Results for point defects in crystals that contain carbon: change in volume per atom and distance to the site's neighbours

Calculated with PET-OMat-S+D3(BJ) in UPET, the change in volume per atom and distance to the site's neighbours of 8 point defects in crystals that contain carbon are collected in the table below.

```
crystal,crystal structure,defect,change in volume (%),mean distance to neighbours (Å)
TiSiC2,P3m1,"25% V, +2% biaxial strain in the (0001) plane",-0.525,1.94
Si7SnC8,Cm,"Sb-doped, cell of 32 atoms",2.545,2.09
Sr2SiCN4,C2/m,"B-doped, cell of 32 atoms",-1.220,1.35
K2CaC2O6,R-3m,"Sr-doped, cell of 44 atoms",-2.296,2.73
NaAlH2CO5,Imma,"N-doped, cell of 40 atoms",0.541,1.30
Si5PbC6,P3m1,"Sb-doped, cell of 36 atoms",2.352,2.11
LiCSN,P6_3mc,12.5% O,1.329,1.17
SnC,P6_3mc,"6.25% V, +0.8% biaxial strain in the (0001) plane",-0.965,2.01
```

Sorting by the change in volume per atom leaves the distance to the site's neighbours without a clear pattern. The distance to the site's neighbours ranges from 1.17 Å for LiCSN with 12.5% O to 2.73 Å for Sr-doped K2CaC2O6.